Crystals of three elements compared by mean nearest-neighbour distance and formation energy

Calculated values of mean nearest-neighbour distance and formation energy for 9 crystals of three elements are collected in the table. The calculations used PET-OMat-S in UPET.

```json
[
  {"crystal": "In2Bi3Sb (P-6m2)", "mean nearest-neighbour distance (Å)": 3.2488, "formation energy (eV/atom)": 0.0862},
  {"crystal": "K3SbSe4 (R3c)", "mean nearest-neighbour distance (Å)": 2.8238, "formation energy (eV/atom)": -0.8622},
  {"crystal": "In2SbAs (F-43m)", "mean nearest-neighbour distance (Å)": 2.7418, "formation energy (eV/atom)": -0.1536},
  {"crystal": "Cu2AuSn (Amm2)", "mean nearest-neighbour distance (Å)": 2.7047, "formation energy (eV/atom)": -0.0083},
  {"crystal": "InNiAg (I4mm)", "mean nearest-neighbour distance (Å)": 2.6903, "formation energy (eV/atom)": 0.0413},
  {"crystal": "Zn8SeS7 (P3m1)", "mean nearest-neighbour distance (Å)": 2.3641, "formation energy (eV/atom)": -0.8010},
  {"crystal": "Ta3V3N4 (P4mm)", "mean nearest-neighbour distance (Å)": 2.0990, "formation energy (eV/atom)": -0.9422},
  {"crystal": "Al3WN4 (P2/m)", "mean nearest-neighbour distance (Å)": 2.0389, "formation energy (eV/atom)": -0.7074},
  {"crystal": "In5B2N7 (R3m)", "mean nearest-neighbour distance (Å)": 1.9120, "formation energy (eV/atom)": 0.2042}
]
```

With 0.2042 eV/atom, In5B2N7 has the highest formation energy in the table, while Ta3V3N4 has the lowest, −0.9422 eV/atom. Here, knowing the mean nearest-neighbour distance of a crystal says little about its formation energy. The 4 crystals that contain indium have a mean formation energy of 0.0445 eV/atom, the others one of −0.6642 eV/atom.